Below, 13 iron-doped crystals are listed together with their change in volume per atom, distance to the site's neighbours and substitution energy, which were obtained from PBE+D3(BJ) calculations in VASP 6.6.1.

| crystal | crystal structure | defect | change in volume (%) | mean distance to neighbours (Å) | substitution energy (eV) |
|---|---|---|---|---|---|
| WMoSe4 | P-6m2 | Fe-doped, cell of 24 atoms | −0.3 | 2.455 | 2.3 |
| MoSe2 | P6_3/mmc | Fe-doped, cell of 24 atoms | −0.3 | 2.454 | 2.3 |
| Mo2Se3S | P3m1 | Fe-doped, cell of 24 atoms | −0.4 | 2.445 | 2.3 |
| WMoS4 | P-6m2 | Fe-doped, +2% biaxial strain in the (0001) plane, cell of 24 atoms | −0.5 | 2.343 | 2.8 |
| W4Se7S | P3m1 | Fe-doped, cell of 36 atoms | −0.6 | 2.439 | 2.1 |
| Mo2SeS3 | C2/m | Fe-doped, cell of 24 atoms | −0.7 | 2.362 | 2.6 |
| TiNbMo2S8 | P3m1 | Fe-doped, cell of 36 atoms | −0.7 | 2.317 | 2.8 |
| Al2SeS | P-6m2 | Fe-doped, cell of 32 atoms | −0.8 | 2.317 | 2.1 |
| NbW2MoS8 | P-6m2 | Fe-doped, cell of 36 atoms | −0.9 | 2.323 | 2.7 |
| NbMoSe2S2 | P-6m2 | Fe-doped, cell of 24 atoms | −1.2 | 2.431 | 1.9 |
| VW2MoS8 | Pmm2 | Fe-doped, cell of 24 atoms | −1.3 | 2.323 | 2.6 |
| TaMoSe2S2 | P-6m2 | Fe-doped, cell of 24 atoms | −1.4 | 2.431 | 2.0 |
| TiMoSeS3 | P3m1 | Fe-doped, cell of 24 atoms | −2.8 | 2.306 | 2.3 |

The smallest distance to the site's neighbours was calculated for Fe-doped TiMoSeS3 and the largest for Fe-doped WMoSe4, with values of 2.306 Å and 2.455 Å respectively. Where the change in volume per atom is larger, the distance to the site's neighbours is mostly larger too. An exception is found in Fe-doped TiNbMo2S8 and Fe-doped TaMoSe2S2: the change in volume per atom of Fe-doped TiNbMo2S8 is larger (−0.7 % against −1.4 %), yet its distance to the site's neighbours is smaller (2.317 Å against 2.431 Å). Averaged over the 9 crystals that contain selenium, the distance to the site's neighbours is 2.404 Å, while the remaining crystals average 2.327 Å. The defects are taken as neutral, and their energies refer to atoms exchanged with the pure elements.